### Calculation of elastic constant C13 and c-axis product of resistivity and mean free path for crystals of space group I4/mmm

The elastic constant C13 and c-axis product of resistivity and mean free path of 11 crystals of space group I4/mmm were obtained from PBEsol calculations performed with VASP and are collected in the table.

| crystal | C13 (GPa) | c-axis product of resistivity and mean free path (×10⁻¹⁶ Ω m²) |
|---|---|---|
| Hf2Hg | 116.77 | 14.966 |
| Hf2Pd | 125.46 | 12.155 |
| LuAg2 | 71.99 | 16.937 |
| NbSi2 | 104.32 | 15.121 |
| ZrNi2Si2 | 150.12 | 7.141 |
| Nb2W3 | 171.18 | 9.365 |
| PtRhRu2 | 225.66 | 3.715 |
| LaC2 | 24.91 | 9.588 |
| SrRu2As2 | 58.77 | 17.835 |
| YPd2Si2 | 128.63 | 7.441 |
| Hf2Cu | 103.73 | 23.029 |

The c-axis product of resistivity and mean free path ranges from 3.715 ×10⁻¹⁶ Ω m² for PtRhRu2 to 23.029 ×10⁻¹⁶ Ω m² for Hf2Cu. A higher elastic constant C13 is, in most cases, accompanied by a smaller c-axis product of resistivity and mean free path.

NbSi2 goes against this: its elastic constant C13 is higher than that of LaC2 (104.32 GPa against 24.91 GPa), yet its c-axis product of resistivity and mean free path is larger (15.121 ×10⁻¹⁶ Ω m² against 9.588 ×10⁻¹⁶ Ω m²). Although NbSi2 and Hf2Cu have almost equal elastic constants C13 (104.32 GPa and 103.73 GPa), a clear difference in the c-axis product of resistivity and mean free path is found, with 15.121 ×10⁻¹⁶ Ω m² against 23.029 ×10⁻¹⁶ Ω m². The mean c-axis product of resistivity and mean free path is 16.717 ×10⁻¹⁶ Ω m² for the 3 crystals that contain hafnium and 10.893 ×10⁻¹⁶ Ω m² for those that do not.